## Calculated values of density and volume per atom for crystals that contain tellurium

We report the density and volume per atom of 8 crystals that contain tellurium. Each value was calculated with PBE+D4, as implemented in the unnamed code.

```
crystal           density (g/cm³)  volume per atom (Å³)
Hg2TeSe (R3m)               7.839                 32.18
Al2TeSe (R3m)               3.952                 27.37
In2TeSe (R3m)               5.640                 32.11
Zn2TeSe (R3m)               5.514                 25.40
Cd2TeSe (R3m)               5.687                 31.49
Ga2TeSe (R3m)               5.356                 26.82
Na2Te (P6_3/mmc)            3.521                 27.29
In4TeSe2S (P3m1)            5.379                 29.98
```

Of the crystals in the table, Hg2TeSe has the highest density (7.839 g/cm³) and Na2Te the lowest density (3.521 g/cm³). The volume per atom mostly increases together with the density. Zn2TeSe departs from this trend. Its density is higher than that of Al2TeSe (5.514 g/cm³ against 3.952 g/cm³), yet its volume per atom is smaller (25.40 Å³ against 27.37 Å³). The density is obtained as mean atomic mass over volume per atom. For masses in u and volumes in Å³, the factor 1.6605 converts the result to g/cm³. Along the series Zn2TeSe 5.514 g/cm³, Cd2TeSe 5.687 g/cm³, Hg2TeSe 7.839 g/cm³, each step down the group raises the density.